This entry covers 12 point defects in crystals that contain titanium. Their change in volume per atom and substitution energy were calculated with PET-OMat-S, using UPET.

```
crystal      crystal structure                                                              defect  change in volume (%)  substitution energy (eV)
ZrTiN2                    R-3m                                          Nb-doped, cell of 28 atoms                  -0.7                     1.430
TiO2                    P6_222                                          Er-doped, cell of 27 atoms                   3.9                     1.238
TiSiC2                     R3m  Al-doped, −1% biaxial strain in the (0001) plane, cell of 64 atoms                   0.1                     0.960
TiNb3Al2C2                P3m1                                           B-doped, cell of 32 atoms                   0.8                     0.928
Ti2NbAl9                  C2/m                                          Sn-doped, cell of 24 atoms                   2.0                     0.863
TiNiSn            half-Heusler                                          La-doped, cell of 24 atoms                   4.8                     0.817
Ti3NbSi2Ge2                 Pm                                          Cu-doped, cell of 32 atoms                  -0.9                     0.664
Ti2CoAuGe2              Pmn2_1                                          Ag-doped, cell of 24 atoms                  -0.1                     0.539
Hf7TiC4N4                 Pmm2                                          Zr-doped, cell of 32 atoms                   0.2                     0.131
TiMoC2                    R-3m                                           B-doped, cell of 28 atoms                   0.5                     0.079
TiTa2WSi4                 Pmm2                                          Mo-doped, cell of 32 atoms                  -0.3                     0.044
HfTiC2                    R-3m                                          Ta-doped, cell of 28 atoms                   0.6                    -0.315
```

- The change in volume per atom ranges from -0.9 % for Cu-doped Ti3NbSi2Ge2 to 4.8 % for La-doped TiNiSn.
- No clear link between substitution energy and change in volume per atom appears here.
- Averaged over the 3 crystals that contain silicon, the change in volume per atom is -0.4 %. Averaged over all others, it is 1.3 %.

All defects here carry no charge. Atoms are exchanged with the pure elements in computing their energies.